Maximum atomic spin moment, shear modulus, maximum zone-centre phonon frequency without LO shift and degree of spin polarisation near the Fermi level of crystals that contain nickel

This table holds 10 crystals that contain nickel. For each one it gives the maximum atomic spin moment, shear modulus, maximum zone-centre phonon frequency without LO shift and degree of spin polarisation near the Fermi level, as calculated with PBEsol in VASP.

```
crystal                max. spin moment of an atom (μB)  shear modulus (GPa)  max. phonon at Γ, no LO shift (cm⁻¹)  degree of spin polarisation (%)
NiRh2 (P-3m1)                                       0.4                  141                                   268                            12.15
NiMoSi (half-Heusler)                               0.9                   45                                   298                            18.13
AlCoNiRu (F-43m)                                    1.0                   74                                   348                            18.45
MnNi2Ge (Heusler)                                   3.3                   29                                   248                            25.68
Ni3Ir (Pmm2)                                        0.7                   96                                   275                            37.05
Fe2Ni3Pt (P4/mmm)                                   2.6                   95                                   287                            53.48
NiPd (P6/mmm)                                       0.8                   54                                   303                            55.81
FeNi3 (Cu3Au type)                                  2.8                  107                                   287                            59.90
CoNiPd2 (Pmm2)                                      1.9                   81                                   241                            72.94
Co2NiSn (P4/mmm)                                    1.0                   83                                   273                            77.04
```

No clear pattern connects the degree of spin polarisation near the Fermi level with the maximum zone-centre phonon frequency without LO shift in this table.